Density, Fermi velocity and volume per atom in a set of crystals that contain aluminium

Below are the density, Fermi velocity and volume per atom of 14 crystals that contain aluminium. They were calculated with PBE. The program was GPAW. Mean atomic mass comes directly from the formula. The calculations do not produce it.

```
crystal    structure  density (g/cm³)  mean atomic mass (u)  mean Fermi velocity (×10⁵ m/s)  volume per atom (Å³)
Sc2AlGa         Cmmm              4.0                 46.65                             3.2                  19.2
ZnAlGe          P4mm              5.0                 55.00                            10.0                  18.2
TiAlCo          P3m1              5.2                 44.59                             1.5                  14.4
Al2Ru          P-3m1              5.7                 51.68                             5.1                  15.1
TiAlCoCu        P4mm              6.2                 49.33                             2.9                  13.2
Al2CuRh      Heusler              6.7                 55.10                             8.4                  13.6
AlCu3     Cu3Au type              7.1                 54.41                            10.5                  12.6
TiAlAgRu       F-43m              7.7                 70.95                             3.6                  15.3
AlCo2Ag      Heusler              8.0                 63.18                             2.4                  13.2
TiAlRu2      Heusler              8.1                 69.25                             3.3                  14.1
TaAl2Ni      Heusler              8.2                 73.40                             3.0                  14.8
Al2NiW       Heusler              8.8                 74.12                             3.6                  14.0
LuZnAlPd       F-43m              8.8                 93.44                             6.3                  17.6
AlRu3          Fm-3m              9.8                 82.55                             2.2                  14.0
```

The Fermi velocity does not follow the density in any clear way here. No crystal in the table has a Fermi velocity above that of AlCu3, which is 10.5 ×10⁵ m/s. None has a Fermi velocity below that of TiAlCo, which is 1.5 ×10⁵ m/s. 3 crystals in the table contain copper. Their mean Fermi velocity is 7.3 ×10⁵ m/s. The mean for the other crystals is 4.0 ×10⁵ m/s.